Listed below are the calculated elastic constant C11, Poisson's ratio and bulk modulus of 8 crystals of space group P3m1. The calculations were done with PET-MAD-S 1.6 in UPET.

<table>
<tr><th>crystal</th><th>C11 (GPa)</th><th>Poisson's ratio</th><th>bulk modulus (GPa)</th></tr>
<tr><td>Sc3AlIn2N6</td><td>227</td><td>0.338</td><td>145.19</td></tr>
<tr><td>In6SbAs3N2</td><td>93</td><td>0.330</td><td>64.86</td></tr>
<tr><td>Al3Cu4Ag3</td><td>165</td><td>0.325</td><td>107.29</td></tr>
<tr><td>AlIn5P6</td><td>114</td><td>0.292</td><td>67.46</td></tr>
<tr><td>Ga5In3P8</td><td>130</td><td>0.264</td><td>73.14</td></tr>
<tr><td>Hf2WCN2</td><td>531</td><td>0.230</td><td>273.69</td></tr>
<tr><td>B4Sb2AsP</td><td>271</td><td>0.185</td><td>127.59</td></tr>
<tr><td>B8Sb3As2P3</td><td>289</td><td>0.183</td><td>135.08</td></tr>
</table>

Among the crystals in the table, Hf2WCN2 has the highest elastic constant C11 (531 GPa) and In6SbAs3N2 has the lowest elastic constant C11 (93 GPa). In most cases, a higher bulk modulus goes together with a higher elastic constant C11.

Sc3AlIn2N6 is an exception to this trend: its bulk modulus is higher than that of B4Sb2AsP (145.19 GPa against 127.59 GPa), yet its elastic constant C11 is lower (227 GPa against 271 GPa). For the 4 crystals that contain indium, the mean elastic constant C11 comes to 141 GPa. The other crystals give a mean of 314 GPa.